The table lists the mean nearest-neighbour distance, formation energy and density of states near the Fermi level of 9 crystals of space group Amm2, calculated with PBE+D3(BJ) in CP2K 2026.2. Mean atomic mass is derived from the formula, not from the calculations.

| crystal | mean nearest-neighbour distance (Å) | formation energy (eV/atom) | DOS within 0.2 eV of the Fermi level (states/eV per atom) | mean atomic mass (u) |
|---|---|---|---|---|
| Si4GeC3 | 1.950 | 0.172 | 0.10 | 27.6 |
| Ga3InAs2N2 | 2.173 | -0.051 | 0.18 | 62.7 |
| CdSnO2 | 2.201 | -1.001 | 0.05 | 65.8 |
| GeSn4C3 | 2.276 | 0.859 | 0.07 | 72.9 |
| Li4SiSnP4 | 2.377 | -0.182 | 0.21 | 29.8 |
| GePb4C3 | 2.394 | 1.300 | 0.16 | 117.2 |
| Li4SiSnAs4 | 2.504 | -0.096 | 0.26 | 47.4 |
| CdPbTeSe | 2.856 | -0.348 | 0.13 | 131.5 |
| In3Ag2Au | 2.912 | -0.002 | 0.30 | 126.2 |

In3Ag2Au has the largest mean nearest-neighbour distance in the table, 2.912 Å, and Si4GeC3 the smallest, 1.950 Å. Sorting by mean atomic mass shows a tendency: a higher mean atomic mass is usually paired with a larger mean nearest-neighbour distance. GeSn4C3 departs from the tendency relative to Li4SiSnAs4: a higher mean atomic mass (72.9 u against 47.4 u) with a smaller mean nearest-neighbour distance (2.276 Å against 2.504 Å).